# Log entry, crystals that contain niobium: formation energy and Fermi velocity

We ran r2SCAN calculations in VASP 6.6.1 on 6 crystals that contain niobium and collected their formation energy and Fermi velocity in the table below. The mean atomic mass is not a calculated result. It follows directly from the formula.

| crystal | structure | mean atomic mass (u) | formation energy (eV/atom) | mean Fermi velocity (×10⁵ m/s) |
|---|---|---|---|---|
| YNbCS | R3m | 56.5 | -1.19 | 3.187 |
| NbVSi2 | R-3m | 50.0 | -0.11 | 4.080 |
| ZrNbIr2 | Amm2 | 142.1 | -0.77 | 4.155 |
| NbP | P6_3/mmc | 61.9 | -0.69 | 4.464 |
| NbMo | Cmme | 94.4 | -0.06 | 6.318 |
| NbRe2Mo | C2/m | 140.3 | -0.09 | 6.535 |

- If you sort by formation energy, you will see the Fermi velocity climb along with it for most of the crystals, though not for every one.
- For NbVSi2 and ZrNbIr2 the rule breaks down. The formation energy is -0.11 eV/atom for NbVSi2 and -0.77 eV/atom for ZrNbIr2, while the Fermi velocity is 4.080 ×10⁵ m/s for NbVSi2 and 4.155 ×10⁵ m/s for ZrNbIr2, so the Fermi velocity of NbVSi2 is lower.
- The highest formation energy belongs to NbMo, with -0.06 eV/atom, and the lowest formation energy to YNbCS, with -1.19 eV/atom.